# Density of states near the Fermi level and work function for a set of sheets that contain selenium

We calculated the density of states near the Fermi level and work function of 8 sheets that contain selenium with r2SCAN in VASP, and the table summarizes the results. The crystal structures had been relaxed with r2SCAN+D3(BJ) before these calculations.

```
crystal                     form  DOS within 0.2 eV of the Fermi level (states/eV per atom)  work function (eV)
ZrHfTe2Se2          single layer                                                      0.107               4.998
TiSnSe3S                2 layers                                                      0.188               6.030
TiSeS               single layer                                                      0.235               5.529
TiSe2       parallel, Se over Ti                                                      0.240               5.446
NbWSe4                  2 layers                                                      0.472               5.537
TaMoSe2S2               2 layers                                                      0.482               5.626
V2Se                    3 layers                                                      0.750               4.080
NbSe2               single layer                                                      0.909               5.702
```

Of all the crystals listed, NbSe2 has the highest density of states near the Fermi level, at 0.909 states/eV per atom. The lowest value belongs to ZrHfTe2Se2, at 0.107 states/eV per atom. The density of states near the Fermi level and the work function do not appear to be related in any clear way for these crystals. If we separate out the 3 crystals that contain titanium, their mean density of states near the Fermi level comes to 0.221 states/eV per atom, against 0.544 states/eV per atom for the rest.